## Crystals of space group P2_13: mean nearest-neighbour distance and minimum direct gap

Calculations with PBEsol in GPAW 26.7.0 gave the mean nearest-neighbour distance and minimum direct gap of 15 crystals of space group P2_13. The table below shows the results. The mean atomic mass comes from the formula alone, not from the calculations.

| crystal | mean atomic mass (u) | mean nearest-neighbour distance (Å) | minimum direct gap (eV) |
|---|---|---|---|
| SnSO | 55.6 | 2.29 | 0.38 |
| OsGe | 131.4 | 2.44 | 0.40 |
| OsSi | 109.2 | 2.38 | 0.55 |
| IrSbTe | 147.2 | 2.64 | 1.06 |
| CoAsS | 55.3 | 2.27 | 1.14 |
| RhSbS | 85.6 | 2.46 | 1.15 |
| IrSbSe | 131.0 | 2.56 | 1.37 |
| RhPSe | 71.0 | 2.33 | 1.45 |
| IrSbS | 115.3 | 2.46 | 1.53 |
| SnO2 | 50.2 | 1.93 | 2.21 |
| ZrSO | 46.4 | 2.24 | 3.02 |
| HfSO | 75.5 | 2.24 | 3.46 |
| CO2 | 14.7 | 1.25 | 4.18 |
| WPbO4 | 75.8 | 1.87 | 4.42 |
| SiO2 | 20.0 | 1.62 | 5.66 |

The table shows a tendency. The larger the minimum direct gap, the smaller the mean nearest-neighbour distance, in most cases. The tendency does not hold for IrSbSe and SnSO. The minimum direct gap of IrSbSe is larger: 1.37 eV against 0.38 eV. But its mean nearest-neighbour distance is larger: 2.56 Å against 2.29 Å. The minimum direct gap ranges from 0.38 eV for SnSO to 5.66 eV for SiO2. Down the group, the minimum direct gap falls at each step: IrSbS 1.53 eV, IrSbSe 1.37 eV, IrSbTe 1.06 eV. Averaged over the 7 crystals that contain oxygen, the minimum direct gap is 3.33 eV. Averaged over the others, it is 1.08 eV.